# Table of longitudinal speed of sound, Debye temperature and minimum direct gap for crystals of space group Imm2

Each row is one of 8 crystals of space group Imm2. The columns give the longitudinal speed of sound, Debye temperature and minimum direct gap. These are calculated values, obtained with PBEsol in VASP 6.6.1.

```
crystal,longitudinal speed of sound (km/s),elastic Debye temperature (K),minimum direct gap (eV)
Ga2InN3,6.55,512.53,0.7
Mg2Zn2CdO5,5.96,383.16,0.8
Al3Sb2As,4.98,307.18,1.1
Cd2HgS3,3.80,196.73,0.4
Al3In2As4P,5.10,321.88,1.0
MgSiO3,9.33,800.58,4.6
SiGe2SnO8,8.11,704.13,1.7
Al2Ga2InAs5,4.96,322.17,0.6
```

Crystals with a larger minimum direct gap mostly have a higher longitudinal speed of sound as well. There are exceptions. Compare Al3Sb2As and Ga2InN3. Al3Sb2As has the larger minimum direct gap, 1.1 eV against 0.7 eV. But its longitudinal speed of sound is lower, 4.98 km/s against 6.55 km/s. MgSiO3 has the largest minimum direct gap in the table, 4.6 eV. Cd2HgS3 has the smallest minimum direct gap, 0.4 eV. Of the crystals listed, 3 contain oxygen. On average their minimum direct gap is 2.4 eV. The other crystals average 0.8 eV.